Computed volume per atom and density of states near the Fermi level for crystals of space group P3m1

Calculations with rev-vdW-DF2, carried out in VASP 6.6.1, provide the volume per atom and density of states near the Fermi level of the 12 crystals of space group P3m1 listed in the table below.

| crystal | volume per atom (Å³) | DOS within 0.2 eV of the Fermi level (states/eV per atom) |
|---|---|---|
| WSnTe4 | 28.51 | 0.581 |
| TaInPI | 26.10 | 0.569 |
| Ti2Si3Sn2C3 | 15.44 | 0.563 |
| Sn2TeSe2S | 26.66 | 0.478 |
| ZnWPb2O5 | 15.30 | 0.474 |
| Mo2Se3S | 19.80 | 0.379 |
| HfMoTeSe3 | 23.45 | 0.371 |
| HgSbAs | 26.57 | 0.294 |
| WSnSe4 | 23.61 | 0.293 |
| ZrHfWSe6 | 23.18 | 0.265 |
| Si5Pb3 | 26.63 | 0.262 |
| ScGe2BiSe5 | 25.14 | 0.222 |

The largest volume per atom in the table belongs to WSnTe4, at 28.51 Å³, while the smallest is that of ZnWPb2O5, at 15.30 Å³. There is no evident relation in this table between the density of states near the Fermi level of a crystal and its volume per atom. Calculations of this kind do not establish whether all of these crystals can be synthesised, and some of them exist only on paper.